**Density, formation energy and Young's modulus in crystals of four elements**

For 14 crystals of four elements, the density, formation energy and Young's modulus given below were obtained from PET-OMat-S calculations performed in UPET.

```
crystal      structure  density (g/cm³)  formation energy (eV/atom)  Young's modulus (GPa)
ZrCr3CN3          P3m1            6.693                       -0.44                  376.8
CoIrW3Mo3           R3           14.872                        0.03                  267.4
Al3PtRhRu         P4mm            9.585                       -0.95                  238.8
Fe2CoNi4Pd        Pmmm            9.105                       -0.05                  222.3
Mn3Co3Ni2N2      P-4m2            7.794                       -0.11                  190.7
TiWSiC3           P3m1            6.676                        0.12                  158.6
Hf2Ti2ZnAu          Cm           10.710                       -0.29                  134.6
La2AuPt3Si4       Amm2           10.093                       -0.96                  107.3
Al6GaSb2As5        R3m            3.965                       -0.34                   87.7
AlIn2SbAs2        Imm2            4.925                       -0.22                   65.7
Ga2In2Sb3As         Cm            5.343                       -0.15                   59.1
Fe2NiBi3S8         R3m            5.577                       -0.19                   58.5
Ga3In4Sb6As        R3m            5.339                       -0.13                   54.7
Ba2CuWSe6         I4/m            6.217                       -0.85                   32.8
```

The Young's modulus ranges from 32.8 GPa for Ba2CuWSe6 to 376.8 GPa for ZrCr3CN3. A higher Young's modulus generally goes with a higher density in this set. The tendency does not hold for ZrCr3CN3 relative to Hf2Ti2ZnAu: with 376.8 GPa against 134.6 GPa, ZrCr3CN3 has the higher Young's modulus, but its density of 6.693 g/cm³ is lower than that of Hf2Ti2ZnAu, 10.710 g/cm³. For the 4 crystals that contain arsenic, the Young's modulus averages 66.8 GPa. The other crystals average 178.8 GPa. These calculations do not settle whether all the crystals considered can be made, and several exist only on paper.